### Computed band gap and lattice parameter a for a set of crystals of space group P-4m2 that contain tellurium

Calculations with r2SCAN in VASP yielded the band gap and lattice parameter a of 18 crystals of space group P-4m2 that contain tellurium, which are listed below.

| crystal | band gap (eV) | a (Å) |
|---|---|---|
| Cs2K3LiTeO2 | 0.89 | 5.70 |
| Ca4Te3Se | 3.04 | 5.44 |
| HfTiTe4 | 0.00 | 4.91 |
| In3AuSb2Te2 | 0.00 | 4.61 |
| LiIn3Sb2Te2 | 0.57 | 4.59 |
| Cd6Te5S | 1.07 | 4.57 |
| AgInTe2 | 0.23 | 4.55 |
| ZnPbTe2 | 0.47 | 4.53 |
| Hg2TeSe | 0.00 | 4.53 |
| Mg4Te3Se | 2.78 | 4.49 |
| MgZn2HgTe4 | 1.21 | 4.45 |
| Hg4TeS3 | 0.00 | 4.33 |
| Th2AsPTe2 | 0.00 | 4.31 |
| LiIn3P2Te2 | 1.13 | 4.30 |
| Mg2TeS | 2.19 | 4.30 |
| Zn6Te5S | 1.65 | 4.25 |
| Be4Te3Se | 2.30 | 3.93 |
| Al2TeC | 0.00 | 3.64 |

The lattice parameter a and the band gap appear to be unrelated in this table.